The following table gives calculated maximum shift of a host atom, defect formation energy and outward shift of the neighbours for 13 magnesium vacancies. The calculations used PET-OMat-S as implemented in UPET 0.3.1.

\begin{tabular}{lrrrrr}
\hline
crystal & crystal structure & defect & max. shift of a host atom (Å) & defect formation energy (eV) & mean outward shift of neighbours (Å) \\
\hline
Mg7Al & P-6m2 & Mg vacancy (site 3 of 3), cell of 47 atoms & 0.0 & 0.682 & -0.03 \\
Mg & hcp & Mg vacancy, cell of 35 atoms & 0.0 & 0.847 & -0.02 \\
MgI2 & – & Mg vacancy, sheet, cell of 35 atoms & 0.1 & 1.004 & 0.03 \\
MgCl2 & P4\_2/mnm & Mg vacancy, −1\% biaxial strain in the (001) plane, cell of 23 atoms & 0.1 & 7.667 & 0.07 \\
Mg3Sb2 & C2/m & Mg vacancy (6-fold site), −2\% biaxial strain in the (10-10) plane, cell of 29 atoms & 0.1 & 1.459 & 0.03 \\
Mg2SiGeO6 & R3 & Mg vacancy (site 2 of 2), cell of 39 atoms & 0.1 & 8.140 & 0.08 \\
MgCdSn2O6 & R3 & Mg vacancy, cell of 39 atoms & 0.2 & 8.674 & 0.13 \\
MgSnO3 & R-3 & Mg vacancy, cell of 39 atoms & 0.2 & 8.899 & 0.14 \\
Mg5Hg3 & P6\_3/mcm & Mg vacancy (5-fold site), cell of 31 atoms & 0.2 & 0.899 & -0.07 \\
Mg2GeSnO6 & R3 & Mg vacancy (site 2 of 2), cell of 39 atoms & 0.3 & 8.499 & 0.14 \\
Mg2Zn3O5 & R3m & Mg vacancy (site 1 of 2), cell of 29 atoms & 0.3 & 8.046 & 0.27 \\
Mg2CdHgTe4 & Pm & Mg vacancy (site 1 of 2), cell of 31 atoms & 0.3 & 3.215 & -0.21 \\
Mg4NbAlO8 & I-4 & Mg vacancy, cell of 27 atoms & 0.5 & 7.772 & 0.24 \\
\hline
\end{tabular}

Of all entries, the highest defect formation energy belongs to the Mg vacancy in MgSnO3 (8.899 eV) and the lowest defect formation energy to the Mg vacancy in Mg7Al (0.682 eV). In most pairs of crystals, the one whose outward shift of the neighbours is larger also has the higher defect formation energy. The Mg vacancy in Mg has a larger outward shift of the neighbours than the Mg vacancy in Mg2CdHgTe4 (-0.02 Å against -0.21 Å), yet its defect formation energy is lower, at 0.847 eV against 3.215 eV. Another counterexample is the Mg vacancy in Mg2Zn3O5, whose outward shift of the neighbours is larger than that of the Mg vacancy in MgCdSn2O6 (0.27 Å against 0.13 Å), while its defect formation energy, at 8.046 eV, is lower than the 8.674 eV of the Mg vacancy in MgCdSn2O6. Of the entries, 6 contain oxygen. Their defect formation energy averages 8.338 eV, against 2.253 eV for the others.

The energies listed apply to neutral defects, taking the pure elements as the source and sink of exchanged atoms.